# Crystals of three elements: calculated formation energy, maximum zone-centre phonon frequency without LO shift, density and elastic constant C12

The table below lists the formation energy, maximum zone-centre phonon frequency without LO shift, density and elastic constant C12 of 17 crystals of three elements, calculated with MACE-MPA-0 in MACE 0.3.16.

| crystal | formation energy (eV/atom) | max. phonon at Γ, no LO shift (cm⁻¹) | density (g/cm³) | C12 (GPa) |
|---|---|---|---|---|
| CoIrGe (P6_3/mmc) | -0.099 | 266 | 13.686 | 251.82 |
| TiVGe2 (P4/mmm) | -0.208 | 266 | 6.255 | 157.23 |
| Cr6SiAs (Pm-3) | -0.211 | 322 | 7.479 | 134.36 |
| GaFe3C (Pm-3m) | -0.075 | 590 | 7.664 | 132.17 |
| WGeC2 (P-4m2) | 0.538 | 578 | 9.377 | 124.15 |
| InAgPt2 (P4/mmm) | -0.300 | 161 | 14.856 | 116.38 |
| TiAlCu (I4mm) | -0.294 | 280 | 5.324 | 96.26 |
| YSc2N3 (P-3m1) | -1.842 | 626 | 4.841 | 90.79 |
| WSiC2 (R3m) | 0.185 | 699 | 8.518 | 85.35 |
| ScNiSb (half-Heusler) | -0.906 | 234 | 6.565 | 75.07 |
| Al4As3P (R3m) | -0.514 | 410 | 3.331 | 62.79 |
| MgSnP (P4/nmm) | -0.257 | 294 | 4.214 | 50.60 |
| Nb2Cd3Sb4 (P-43m) | 0.156 | 159 | 6.194 | 48.82 |
| Hg2AsBr (R-3m) | -0.084 | 107 | 8.596 | 42.42 |
| Si4SnC5 (I-4m2) | -0.036 | 815 | 4.182 | 29.42 |
| BaNa2S2 (P-3m1) | -1.475 | 211 | 2.965 | 22.19 |
| AlPS4 (I-4) | -0.555 | 487 | 2.201 | 1.55 |

In terms of elastic constant C12, the extremes are CoIrGe (251.82 GPa) and AlPS4 (1.55 GPa). On the whole, the density tends to rise with the elastic constant C12. Compare TiAlCu with Hg2AsBr: the former has the higher elastic constant C12, at 96.26 GPa against 42.42 GPa, but its density of 5.324 g/cm³ is lower than the 8.596 g/cm³ of Hg2AsBr. Averaged over the 3 crystals that contain germanium, the elastic constant C12 is 177.73 GPa. The remaining crystals average 70.58 GPa.